Using Elk 10.4.9 with PBE, band gaps were calculated for 10 crystals that contain iodine. The table gives the results. All calculations start from structures relaxed with PBEsol. The mean atomic mass is not a calculated result. It follows directly from the formula.

```
crystal	structure	mean atomic mass (u)	band gap (eV)
Na3LiI4	Pm-3m	72.94	3.826
AgI	zinc blende	117.39	1.337
CsRbSnI3Br3	C2	106.39	0.676
CsI	rock salt	129.91	4.056
TlPbI2Cl	P4/mmm	140.17	1.140
AuI	zinc blende	161.94	0.000
NaLi3I4	Pm-3m	68.93	4.173
LiI	zinc blende	66.92	4.498
KI	rock salt	83.00	4.020
CuI	zinc blende	95.22	1.283
```

The band gap ranges from 0.000 eV for AuI to 4.498 eV for LiI. Crystals with a higher mean atomic mass mostly have a smaller band gap, though not in every case. Not every pair fits. CsI has 129.91 u for the mean atomic mass and CuI has 95.22 u, but the band gap of CsI (4.056 eV) is larger than that of CuI (1.283 eV). Mean band gap: 4.166 eV for the 3 crystals that contain lithium, 1.787 eV for all others.